### Lattice parameter c and volume per atom of crystals of space group P31c

The table lists lattice parameter c and volume per atom for 9 crystals of space group P31c. All values were calculated with PBEsol in the unnamed plane-wave code.

| crystal | c (Å) | volume per atom (Å³) |
|---|---|---|
| Ge3Sb4 | 7.88 | 30.3 |
| Si3Sb4 | 7.75 | 28.6 |
| Ge3As4 | 7.39 | 24.3 |
| Si3As4 | 7.26 | 22.7 |
| Ge3P4 | 7.10 | 21.3 |
| Si3P4 | 6.97 | 19.9 |
| Sn3N4 | 6.59 | 16.9 |
| Ge3N4 | 5.95 | 12.5 |
| Si3N4 | 5.63 | 10.5 |

In this table, the ranking by lattice parameter c matches the ranking by volume per atom exactly.